This memo covers 7 crystals of space group C2/m. For each one the table gives the longitudinal speed of sound, volume per atom, Young's modulus and density, calculated with EAM in LAMMPS 22 Jul 2025.

```
crystal   longitudinal speed of sound (km/s)  volume per atom (Å³)  Young's modulus (GPa)  density (g/cm³)
FeCo4                                  5.222                 11.21                 142.30              8.6
CoCu2                                  4.822                 11.58                 150.72              8.9
NiCu2Pt                                4.387                 11.71                 164.20             13.5
Al3Cu4                                 5.960                 12.81                 145.44              6.2
FeNi2Mo2                               5.127                 13.32                 171.70              9.1
W6Mo                                   5.322                 15.86                 394.92             17.9
Mg                                     5.912                 22.75                  47.87              1.8
```

No crystal in the table exceeds W6Mo in Young's modulus (394.92 GPa), and none falls below Mg (47.87 GPa). The data show a positive link between Young's modulus and density, although some crystals may not follow it. I find that Al3Cu4 and FeCo4 break the tendency. Al3Cu4 has the higher Young's modulus (145.44 GPa to 142.30 GPa), while its density, 6.2 g/cm³, is lower than that of FeCo4, 8.6 g/cm³.